Calculated values (GFN1-xTB, tblite) of the maximum zone-centre phonon frequency without LO shift, minimum optical phonon frequency and band gap are listed for 8 crystals that contain arsenic.

| crystal | structure | max. phonon at Γ, no LO shift (cm⁻¹) | min. optical phonon at Γ (cm⁻¹) | band gap (eV) |
|---|---|---|---|---|
| AlB6As7 | Fmm2 | 848 | -226.39 | 0.00 |
| GaB5As2N4 | P3m1 | 1076 | -30.69 | 0.00 |
| AlB3As2P2 | Pmm2 | 935 | -317.33 | 0.00 |
| B3AsPN | Cm | 919 | 126.76 | 0.40 |
| BAs | P-6m2 | 867 | -224.44 | 0.44 |
| B5As2N3 | Imm2 | 987 | 185.63 | 1.36 |
| B3AsP2 | I-4m2 | 764 | 191.08 | 1.75 |
| B6As5N | P31m | 796 | 149.26 | 2.06 |

- Band gap and minimum optical phonon frequency mostly rise together: a larger band gap usually means a higher minimum optical phonon frequency.
- Counterexample: BAs and GaB5As2N4. Band gap: 0.44 eV and 0.00 eV. Minimum optical phonon frequency: -224.44 cm⁻¹ and -30.69 cm⁻¹. So BAs has the larger band gap and yet the lower minimum optical phonon frequency.
- The highest minimum optical phonon frequency belongs to B3AsP2, at 191.08 cm⁻¹. The lowest belongs to AlB3As2P2, at -317.33 cm⁻¹.

The phonon table uses negative numbers to denote imaginary frequencies. An imaginary frequency means the structure is unstable in the form considered.